### Table of band gaps for crystals of space group Pm

Below are the band gaps of 15 crystals of space group Pm. The values come from PBE calculations done in GPAW with local orbitals, not from measurement. The column with the mean atomic mass needs no calculation, since the formula fixes it. With PBE, calculated band gaps usually come out smaller than measured values. Keep in mind that a calculation like this cannot tell whether each of these crystals can be made, and some are known only on paper.

| crystal | band gap (eV) | mean atomic mass (u) |
|---|---|---|
| HfSi5N8 | 2.750 | 31 |
| ZrSi5N8 | 2.442 | 25 |
| WSiO5 | 2.402 | 42 |
| ZnSnO2 | 0.807 | 54 |
| Zn2Pb4Te5Se | 0.607 | 140 |
| WSnO5 | 0.332 | 55 |
| In4AsP3 | 0.201 | 78 |
| In3BP4 | 0.192 | 60 |
| AlGa2InSb4 | 0.000 | 96 |
| Ga4In4Sb7As | 0.000 | 104 |
| NbAl3Cu3Mo | 0.000 | 58 |
| In3BAs4 | 0.000 | 82 |
| Ga2In2SbAs3 | 0.000 | 89 |
| GaInSbAs | 0.000 | 95 |
| Pd4Si3Ge | 0.000 | 73 |

The mean band gap is 1.899 eV among the 4 crystals that contain silicon and 0.194 eV among all others. In most cases, the crystal with the larger band gap has the lower mean atomic mass. Compare Zn2Pb4Te5Se and NbAl3Cu3Mo: Zn2Pb4Te5Se has a larger band gap, 0.607 eV against 0.000 eV, and still its mean atomic mass of 140 u is higher than the 58 u of NbAl3Cu3Mo.